Results for films that contain gallium (band gap and electron affinity)

The table lists 9 films that contain gallium with their band gap and electron affinity. Every value comes from my PBE+D3 calculations in VASP 6.6.1. I should mention that the geometries were relaxed beforehand with PBEsol.

```
crystal          crystal structure    film  band gap (eV)  electron affinity (eV)
GaAlN2(11-20)                 P3m1   4.7 Å          1.613                    3.83
AlGaInN3(100)                 P2_1  14.7 Å          1.472                    4.03
GaInSbAs(11-20)               P3m1   8.6 Å          0.995                    3.84
GaAlAs2(11-20)                 R3m  12.1 Å          0.929                    4.19
AlGaPN(11-20)                 P3m1   8.7 Å          0.839                    4.13
AlGaInSb3(100)                Imm2   8.9 Å          0.640                    3.95
AlGa2Sb3(010)                 Imm2  13.0 Å          0.544                    4.04
Ga2AsN(11-20)                  R3m   7.1 Å          0.528                    4.35
Ga5SbAs4(010)                 Imm2  10.2 Å          0.352                    4.21
```

Where the band gap is larger, the electron affinity is mostly smaller. One case that goes against this is GaAlAs2(11-20) and AlGaInSb3(100): GaAlAs2(11-20) has the larger band gap of the two (0.929 eV against 0.640 eV), yet its electron affinity of 4.19 eV is larger than the 3.95 eV of AlGaInSb3(100).

The spread in band gap is set by GaAlN2(11-20), at 1.613 eV, and Ga5SbAs4(010), at 0.352 eV. Among the 4 crystals that contain antimony, the mean band gap is 0.633 eV, compared with 1.076 eV for the remaining ones.